This data set holds 15 point defects in crystals that contain hafnium with their defect formation energy and density of states near the Fermi level, all calculated with PBE using VASP.

```
crystal     crystal structure                                                                      defect  defect formation energy (eV)  DOS within 0.4 eV of the Fermi level (states/eV per atom)
Hf2Ta3C5                 C2/m                                   C vacancy (site 1 of 3), cell of 29 atoms                          0.78                                                      0.274
ZrHfCN                 Pmn2_1                                         Zr-on-Hf antisite, cell of 32 atoms                          0.09                                                      0.330
HfNbCN                    R3m                                           C-on-N antisite, cell of 28 atoms                          1.18                                                      0.314
Hf7TiC4N4                Pmm2                   N-on-C antisite (next to 4 Hf and 2 Ti), cell of 32 atoms                         −1.36                                                      0.216
HfTiN                  Pmn2_1                                         Hf-on-Ti antisite, cell of 24 atoms                          0.15                                                      0.488
Hf2CS                    R-3m                                                 S vacancy, cell of 27 atoms                          3.25                                                      0.312
HfMoN2                  P-6m2                                            N interstitial, cell of 37 atoms                          3.36                                                      0.234
HfWN2                   P-6m2                                            N interstitial, cell of 37 atoms                          2.97                                                      0.120
ZrHf2C2N                 P3m1  C interstitial, +2.4% biaxial strain in the (0001) plane, cell of 25 atoms                          4.05                                                      0.230
HfWO4                  P4/mmm                                                 O vacancy, cell of 23 atoms                          3.00                                                      0.377
Hf3Ti2NbN6               Amm2                                  Hf vacancy (site 1 of 3), cell of 23 atoms                          3.98                                                      0.334
CaMgHf2P4              P4/mmm                                           Ca interstitial, cell of 33 atoms                          1.06                                                      0.198
Hf2TiCN2                 Imm2                                         Hf-on-Ti antisite, cell of 30 atoms                         −0.26                                                      0.291
HfTi4N5                  C2/m                                  N vacancy (next to 6 Ti), cell of 29 atoms                          2.70                                                      0.440
HfTi2NbN4                P3m1                           Hf-on-Ti antisite (site 2 of 2), cell of 32 atoms                         −0.13                                                      0.386
```

Of all entries, the Hf-on-Ti antisite in HfTiN had the highest density of states near the Fermi level, at 0.488 states/eV per atom, and the N interstitial in HfWN2 the lowest, at 0.120 states/eV per atom. In this set, the density of states near the Fermi level did not follow the defect formation energy in any clear way. Of the crystals in the table, 6 contain titanium. Their mean density of states near the Fermi level was 0.359 states/eV per atom, against 0.265 states/eV per atom for the others. The N interstitial in HfWN2 and the O vacancy in HfWO4 showed that a similar defect formation energy (2.97 eV against 3.00 eV) need not mean a similar density of states near the Fermi level: they had 0.120 states/eV per atom and 0.377 states/eV per atom.

All defects were treated as neutral. Their energies refer to atoms exchanged with the pure elements.